## Formation energy and volume per atom of crystals that contain calcium

This table gives formation energy and volume per atom for 14 crystals that contain calcium, all values calculated with MACE-MPA-0 in MACE.

| crystal | structure | formation energy (eV/atom) | volume per atom (Å³) |
|---|---|---|---|
| CaSc2ZrO6 | R32 | -3.3676 | 12.6 |
| BaCaScTaO6 | F-43m | -3.2809 | 13.8 |
| CaLa2SnO6 | P2_1/c | -3.0268 | 14.6 |
| Ca3HfSnO7 | I4mm | -2.8626 | 14.0 |
| Sr2CaRuO6 | I4/m | -2.3266 | 14.1 |
| Rb3Ca2Cl7 | I4/mmm | -2.3134 | 33.5 |
| Ca2GaSbO6 | P4/mmm | -2.2803 | 12.4 |
| Ca2AgOsO6 | Fm-3m | -1.5661 | 14.1 |
| BaCaPd4As4 | I4/mmm | -0.7253 | 20.7 |
| CaPd2Ge2 | I4/mmm | -0.7196 | 19.2 |
| CaIrSi3 | I4mm | -0.6375 | 17.5 |
| CaZn5CdPt5 | P3m1 | -0.4366 | 17.9 |
| CaGe2 | P6/mmm | -0.3722 | 24.0 |
| CaPbP | P-6m2 | -0.3182 | 27.2 |

Among these crystals the volume per atom is largest for Rb3Ca2Cl7 (33.5 Å³) and smallest for Ca2GaSbO6 (12.4 Å³). Formation energy and volume per atom tend to rise together, a higher formation energy mostly going with a larger volume per atom.

CaIrSi3 departs from this: its formation energy is higher than that of Rb3Ca2Cl7 (-0.6375 eV/atom against -2.3134 eV/atom), yet its volume per atom is smaller (17.5 Å³ against 33.5 Å³). The tendency likewise fails for Ca2GaSbO6 and CaLa2SnO6, since Ca2GaSbO6 combines the higher formation energy, -2.2803 eV/atom against -3.0268 eV/atom, with a smaller volume per atom, 12.4 Å³ against 14.6 Å³. The volume per atom averages 13.7 Å³ among the 7 crystals that contain oxygen and 22.9 Å³ among the rest. The formation energy of Sr2CaRuO6 (-2.3266 eV/atom) is close to that of Rb3Ca2Cl7 (-2.3134 eV/atom), while the volume per atom is 14.1 Å³ and 33.5 Å³ respectively.